Summary of minimum direct gaps for crystals that contain antimony

Calculations with r2SCAN in VASP 6.6.1 were carried out for 19 crystals that contain antimony, and the resulting minimum direct gaps are collected below. Unlike the other values, the mean atomic mass was not calculated but taken from the formula.

| crystal | structure | minimum direct gap (eV) | mean atomic mass (u) |
|---|---|---|---|
| K2LiSbCl6 | Fm-3m | 3.700 | 42.0 |
| LiWSbO6 | Imma | 3.449 | 45.4 |
| Ba2BiSbO6 | Fm-3m | 3.346 | 70.1 |
| K2AgSbF6 | Fm-3m | 3.177 | 42.2 |
| K3Sb2Cl9 | P321 | 2.917 | 48.6 |
| Ca2InSbO6 | P4/mmm | 2.851 | 41.3 |
| B6Sb | R-3m | 2.621 | 26.7 |
| Pb2SbPO6 | Fm-3m | 2.290 | 66.3 |
| KBa4Sb3O | I4/mcm | 1.350 | 107.7 |
| Al5Sb3Te3 | Pmm2 | 1.257 | 80.3 |
| Al2InSb2As | Imm2 | 1.176 | 81.2 |
| B2SbAs | Pmm2 | 0.798 | 54.6 |
| AlSbAsP | P3m1 | 0.772 | 63.7 |
| AlGa2Sb3 | Pm | 0.693 | 88.6 |
| Ga4Sb3P | P-43m | 0.465 | 84.4 |
| AlIn3Sb4 | Cm | 0.459 | 107.3 |
| Ga2BSbAs2 | I-4m2 | 0.366 | 70.3 |
| AlIn2Sb2As | Pm | 0.302 | 95.8 |
| ZnSnSb2 | I-42d | 0.162 | 106.9 |

The minimum direct gap is largest for K2LiSbCl6, with 3.700 eV, and smallest for ZnSnSb2, with 0.162 eV. Crystals with a higher mean atomic mass tend to have a smaller minimum direct gap, though not without exceptions. The tendency does not hold for KBa4Sb3O compared with Ga2BSbAs2. With mean atomic mass values of 107.7 u and 70.3 u, their minimum direct gaps are 1.350 eV and 0.366 eV, so the minimum direct gap of KBa4Sb3O is larger. Although the mean atomic mass is almost equal for Ba2BiSbO6 and Ga2BSbAs2 (70.1 u against 70.3 u), the minimum direct gap differs clearly, at 3.346 eV and 0.366 eV. The 3 crystals that contain gallium have a mean minimum direct gap of 0.508 eV, the others one of 1.914 eV.